### Computed Grüneisen parameter and elastic constant C44 of crystals of three elements

The table below lists the Grüneisen parameter and elastic constant C44 of 13 crystals of three elements, all calculated with PBEsol in VASP.

```
crystal      structure  Grüneisen parameter at 300 K  C44 (GPa)
BaFe2P2         I4/mmm                           1.2         60
GeSnO4          I4_1/a                           1.2         35
Y3TlC            Pm-3m                           1.3         63
MgTi3B8         P6/mmm                           1.3        219
Li2AlPt          F-43m                           1.5         66
RuMoSi    half-Heusler                           1.5        100
Li2AgSn          F-43m                           1.6         50
ZrCoAs    half-Heusler                           1.6         83
ZrHf3N4          Pm-3m                           1.8        124
Ti2VC3          I4/mmm                           1.8        187
ScTi3N4          Pm-3m                           1.9        169
CaPd2Si2        I4/mmm                           1.9         55
CdPb2Te3         P-3m1                           2.2         25
```

Set against each other, the elastic constant C44 and the Grüneisen parameter of these crystals show no clear connection.